### Calculated mean nearest-neighbour distance and net spin moment per atom of films with (110) faces

The mean nearest-neighbour distance and net spin moment per atom of 11 films with (110) faces are listed in the table below. All values were calculated at the PBE level with GPAW 26.7.0.

```
crystal       crystal structure                     film  mean nearest-neighbour distance (Å)  net moment per atom (μB)
VNiSi(110)         half-Heusler                    7.8 Å                               2.3242                       0.0
Co(110)                     fcc                    5.0 Å                               2.4024                       1.8
MnNiSb(110)        half-Heusler                    4.2 Å                               2.4312                       1.3
Fe3Ru2(110)                   –  10 Å, Ru at the surface                               2.4497                       1.5
Al2CoNi(110)             P4/mmm                    6.1 Å                               2.4507                       0.1
NbMn2Al(110)            Heusler                    4.2 Å                               2.4660                       0.9
CoCu2Ag(110)             P4/mmm                    5.7 Å                               2.5276                       0.4
MnZn2Cu(110)             P4/mmm                    5.8 Å                               2.5821                       0.8
MnZn(110)             CsCl type                   17.0 Å                               2.5871                       1.5
MnCrTe2(110)             P4/mmm                   11.5 Å                               2.8054                       2.2
YZr2Cu3(110)                  –   7 Å, Zr at the surface                               2.8263                       0.2
```

Among the crystals considered, MnCrTe2(110) has the largest net spin moment per atom, at 2.2 μB, while the smallest net spin moment per atom, 0.0 μB, is obtained for VNiSi(110). Within this set, the mean nearest-neighbour distance and the net spin moment per atom appear to be unrelated. Averaged over the 3 crystals that contain copper, the net spin moment per atom is 0.5 μB. For the rest of the table, the average is 1.2 μB.